Crystals of four elements: densities of states near the Fermi level

This table covers 14 crystals of four elements. Listed are densities of states near the Fermi level, calculated at the LDA level with VASP. Geometries come from an earlier relaxation with r2SCAN+rVV10. The mean atomic mass is not a calculated result. It follows from the formula.

```
crystal            DOS within 0.2 eV of the Fermi level (states/eV per atom)  mean atomic mass (u)
GaBPN (P3m1)                                                           0.167                  31.4
ZrSi3Ge2C2 (P3m1)                                                      0.302                  43.1
HfSi3Ge2C2 (P3m1)                                                      0.294                  54.0
Si3Ge2PbC2 (P3m1)                                                      0.165                  57.6
NbMoSeS3 (Pm)                                                          0.501                  60.7
CaZnGeAs2 (P-6m2)                                                      0.071                  65.6
PtMoSeS3 (Pm)                                                          0.303                  77.7
GaInSbN (Cm)                                                           0.241                  80.1
CaZnGeSb2 (P-6m2)                                                      0.344                  84.3
SiSnPbC (R3m)                                                          0.352                  91.5
PtWSe2S2 (C2/m)                                                        0.451                 100.2
NbSnPbC (R3m)                                                          0.535                 107.7
CaZnGeBi2 (P-6m2)                                                      0.435                 119.2
TaSnPbC (R3m)                                                          0.503                 129.7
```

- Density of states near the Fermi level generally follows mean atomic mass: crystals whose mean atomic mass is higher mostly have a higher density of states near the Fermi level.
- An exception: CaZnGeAs2 has a mean atomic mass of 65.6 u against 43.1 u for ZrSi3Ge2C2, so the higher value, but a density of states near the Fermi level of 0.071 states/eV per atom against 0.302 states/eV per atom, which is lower.
- Mean density of states near the Fermi level is 0.463 states/eV per atom for the 3 crystals that contain tin and 0.298 states/eV per atom for the rest.